### Table of formation energy and volume per atom for crystals that contain boron

The formation energy and volume per atom below were calculated for 12 crystals that contain boron with PBE, using VASP. Mean atomic mass is fixed by the formula and is not a result of the calculations.

```
crystal,structure,mean atomic mass (u),formation energy (eV/atom),volume per atom (Å³)
ErCo4B,P6/mmm,69,-0.32,12.17
Lu2FeB4,Ibam,64,0.01,14.08
HfTiB2,R-3m,62,-0.35,12.88
Co9Ni12W2B6,Fm-3m,57,-0.24,9.84
LaAl2B,P6_222,51,-0.17,18.77
Ho2NiB6P4,Pbam,44,-0.06,14.17
TiCrNi2B2,P-62m,40,-0.48,9.86
RbZn2BCl2O3,R32,38,-1.86,22.55
MnFe2CoB4,Pm,34,-0.39,8.01
Ca3BN3,P4/mmm,25,-1.09,14.88
ScAl3B2N6,P3m1,19,-0.95,9.72
CaB6,Pm-3m,15,-0.41,10.20
```

At 0.01 eV/atom, the formation energy of Lu2FeB4 is the highest in the table. At −1.86 eV/atom, that of RbZn2BCl2O3 is the lowest. Crystals with a higher formation energy mostly have a higher mean atomic mass as well. CaB6 and RbZn2BCl2O3 are an exception. With −0.41 eV/atom against −1.86 eV/atom, CaB6 has the higher formation energy, yet its mean atomic mass of 15 u is lower than the 38 u of RbZn2BCl2O3.